In the following table you will find 9 crystals of two elements together with their mean nearest-neighbour distance and formation energy. All of these numbers were calculated with MACE-MPA-0+D3(BJ) in MACE.

| crystal | structure | mean nearest-neighbour distance (Å) | formation energy (eV/atom) |
|---|---|---|---|
| Sb2Te3 | R-3m | 3.0374 | −0.1441 |
| ZrTe5 | Cmcm | 2.8816 | −0.4829 |
| CdSb | Pbca | 2.8043 | 0.0033 |
| In2Se3 | P6_1 | 2.6051 | −0.5311 |
| Sc2S3 | C2/m | 2.4966 | −2.0097 |
| CoSi | P2_13 | 2.2967 | −0.7511 |
| TiO2 | Pnma | 1.8648 | −3.1480 |
| TiO2 | C2/m | 1.8604 | −3.2155 |
| TiO2 | P6_422 | 1.8191 | −3.0829 |

The largest mean nearest-neighbour distance in the table belongs to Sb2Te3, at 3.0374 Å, and the smallest to TiO2 (P6_422), at 1.8191 Å. A larger mean nearest-neighbour distance usually goes with a higher formation energy here. The tendency does not hold for Sb2Te3 and CdSb. The mean nearest-neighbour distance of Sb2Te3 is 3.0374 Å and that of CdSb is 2.8043 Å, but the formation energy of Sb2Te3, −0.1441 eV/atom, is lower than the 0.0033 eV/atom of CdSb.